# Point defects in crystals that contain carbon: density of states near the Fermi level, distance to the site's neighbours and change in volume per atom

For 17 point defects in crystals that contain carbon I ran r2SCAN calculations in the unnamed plane-wave code. The table shows the resulting density of states near the Fermi level, distance to the site's neighbours and change in volume per atom.

```
crystal,crystal structure,defect,DOS within 0.4 eV of the Fermi level (states/eV per atom),mean distance to neighbours (Å),change in volume (%)
Sc2C,CdI2 type,25% Ge,0.82,2.57,10.67
Ti3C2F,P-4m2,25% N,0.62,2.17,-1.28
ZrHfC,Pmn2_1,"Ta-doped, cell of 24 atoms",0.54,2.20,-1.11
Ti8C5,R-3m,3.12% Zr,0.47,2.25,1.06
TiNbCN,P-6m2,16.7% Mn,0.46,2.05,-0.15
Ti2GaC,P6_3/mmc,12.5% Si,0.39,2.31,3.48
Nb2AlC,P6_3/mmc,12.5% Cd,0.36,3.02,1.17
Nb4C3,R-3m,"Si-doped, cell of 28 atoms",0.36,2.42,3.36
Ti5Al2C3,R-3m,16.7% N,0.34,2.11,-0.94
Zr2Mo2SiC3,P6_3mc,16.7% Al,0.34,2.82,0.53
Ti3Ta3Al2C4,P3m1,8.33% Ag,0.34,2.51,0.63
TiTaNb2C4,P4mm,"V-doped, cell of 32 atoms",0.33,2.18,-1.18
Ta5NbC3,Cm,20% V,0.33,2.08,-3.24
Hf3CN2,Immm,"Cl-doped, cell of 30 atoms",0.27,2.53,2.72
Zr2Ta5C7,C2/m,"Hf-doped, cell of 28 atoms",0.27,2.30,0.80
Si2Ge2SnC,Cm,25% Bi,0.18,2.37,1.60
Si9GeC2,Cm,"Al-doped, cell of 24 atoms",0.12,1.97,0.39
```

For these entries the distance to the site's neighbours and the density of states near the Fermi level look unrelated, at least without a clear trend one way or the other. The mean density of states near the Fermi level is 0.21 states/eV per atom among the 3 crystals that contain silicon, against 0.42 states/eV per atom among those that don't.